Films with (010) faces: maximum atomic spin moment, density of states near the Fermi level and surface energy

This page collects 17 films with (010) faces together with their maximum atomic spin moment, density of states near the Fermi level and surface energy, which we calculated with PBEsol using Quantum ESPRESSO 7.5.

```
crystal          crystal structure    film  max. spin moment of an atom (μB)  DOS within 0.2 eV of the Fermi level (states/eV per atom)  surface energy (J/m²)
Zr2VCN2(010)                  Imm2   6.7 Å                               0.8                                                        0.3                  1.369
HfVO4(010)                    Cmmm   6.6 Å                               0.8                                                        0.3                  0.550
Zr2VN3(010)                   Immm   4.5 Å                               0.8                                                        0.5                  1.398
NbVO4(010)                    Pmma   3.9 Å                               0.9                                                        0.3                  0.471
TiVO4(010)                    Cmmm   9.8 Å                               1.0                                                        0.3                  0.534
FeSiGe(010)                   Ima2   5.7 Å                               1.1                                                        0.6                  1.753
Ti3CrCN3(010)                   Cm   4.5 Å                               1.2                                                        0.5                  3.040
Zr4CrN5(010)                  Immm   4.5 Å                               2.0                                                        0.4                  1.442
MnFeB2(010)                 Pmc2_1   4.0 Å                               2.1                                                        0.8                  3.502
MnMo(010)                     Cmmm   8.5 Å                               2.2                                                        1.1                  2.904
FeCoB2(010)                 Pmc2_1   3.9 Å                               2.3                                                        0.9                  3.309
Zr2Ti2CrN5(010)               Immm   8.7 Å                               2.6                                                        0.4                  1.381
Fe5Co(010)                    Cmmm  17.9 Å                               2.6                                                        0.7                  2.851
SrFeCuO3(010)                 Amm2   5.9 Å                               2.7                                                        0.4                  0.834
Fe4Ni(010)                    Fmmm   5.9 Å                               2.8                                                        0.9                  2.670
Fe3Ni(010)                    Cmmm   5.8 Å                               2.8                                                        0.9                  2.626
FeNiPd(010)                   Imm2   7.0 Å                               3.0                                                        1.1                  2.466
```

- Taken as a group, the 5 crystals that contain vanadium have a mean maximum atomic spin moment of 0.9 μB, the others one of 2.3 μB.
- Sorting the table by density of states near the Fermi level shows the maximum atomic spin moment mostly rising with it, so crystals with a higher density of states near the Fermi level usually have a larger maximum atomic spin moment.
- One exception to this is MnFeB2(010), which has a higher density of states near the Fermi level than SrFeCuO3(010) (0.8 states/eV per atom against 0.4 states/eV per atom), yet its maximum atomic spin moment of 2.1 μB is smaller than the 2.7 μB of SrFeCuO3(010).